For 9 films with (100) faces, the mean nearest-neighbour distance, surface energy and density of states near the Fermi level given below were calculated with PBE using VASP 6.6.1.

| crystal | crystal structure | film | mean nearest-neighbour distance (Å) | surface energy (J/m²) | DOS within 0.2 eV of the Fermi level (states/eV per atom) |
|---|---|---|---|---|---|
| Si3GeC2(100) | I-4m2 | 8.2 Å | 1.9604 | 1.136 | 0.2 |
| TiCo2MoSi2(100) | Pmn2_1 | 5.4 Å | 2.3252 | 2.850 | 1.2 |
| NbMo(100) | Cmmm | 11.3 Å | 2.7129 | 3.079 | 1.3 |
| CuAs2(100) | Pnnm | 9.5 Å | 2.3951 | 0.740 | 0.4 |
| FeNi6(100) | C2/m | 8.2 Å | 2.4384 | 2.169 | 1.4 |
| TaPd3(100) | I4/mmm | 7.9 Å | 2.6593 | 2.071 | 0.8 |
| TiSi(100) | Pnma | 9.8 Å | 2.4624 | 2.316 | 0.6 |
| PdSe2(100) | Pa-3 | 6.2 Å | 2.4904 | 0.182 | 0.2 |
| FeNi(100) | C2/m | 12.3 Å | 2.4556 | 2.033 | 1.0 |

Crystals with a higher surface energy generally have a higher density of states near the Fermi level as well. Take TiCo2MoSi2(100) and FeNi6(100). The surface energy of TiCo2MoSi2(100) is higher, 2.850 J/m² against 2.169 J/m², but its density of states near the Fermi level, 1.2 states/eV per atom, is lower than that of FeNi6(100), 1.4 states/eV per atom. Among the crystals listed, NbMo(100) has the highest surface energy, at 3.079 J/m², and PdSe2(100) the lowest surface energy, at 0.182 J/m².